For 14 crystals that contain chlorine, the density, formation energy, band gap and volume per atom were calculated in Quantum ESPRESSO at the PBEsol level and are listed in the table.

| crystal | density (g/cm³) | formation energy (eV/atom) | band gap (eV) | volume per atom (Å³) |
|---|---|---|---|---|
| LiNbCl6 (R-3) | 2.79 | -1.454 | 2.093 | 23.29 |
| K3AgCl4 (Pm-3m) | 2.80 | -1.542 | 1.751 | 27.19 |
| CsRbSCl6 (P4_2/mmc) | 3.07 | -1.133 | 2.191 | 27.80 |
| SrCaPCl (P4/mmm) | 3.09 | -1.628 | 0.000 | 26.08 |
| CsRbScTlCl6 (F-43m) | 3.48 | -1.919 | 3.249 | 32.42 |
| Li4I3Cl (Pm-3m) | 3.88 | -1.455 | 4.111 | 23.76 |
| Cd2PCl (R3m) | 4.45 | -0.354 | 0.000 | 27.19 |
| SrLa2P2Cl2 (Cc) | 4.62 | -1.802 | 1.028 | 25.58 |
| Cd2AsCl (R3m) | 4.84 | -0.344 | 0.000 | 28.78 |
| Cd2SbCl (R3m) | 4.91 | -0.269 | 0.000 | 32.32 |
| Cd2BiCl (R3m) | 5.72 | -0.193 | 0.000 | 34.04 |
| Cu2BrCl (Amm2) | 5.93 | -0.208 | 0.000 | 16.97 |
| PbCl2 (Pnma) | 6.04 | -1.210 | 3.755 | 25.50 |
| TlCl (Cmcm) | 6.89 | -0.975 | 2.131 | 28.89 |

The formation energy varies without a clear pattern when the crystals are ordered by volume per atom.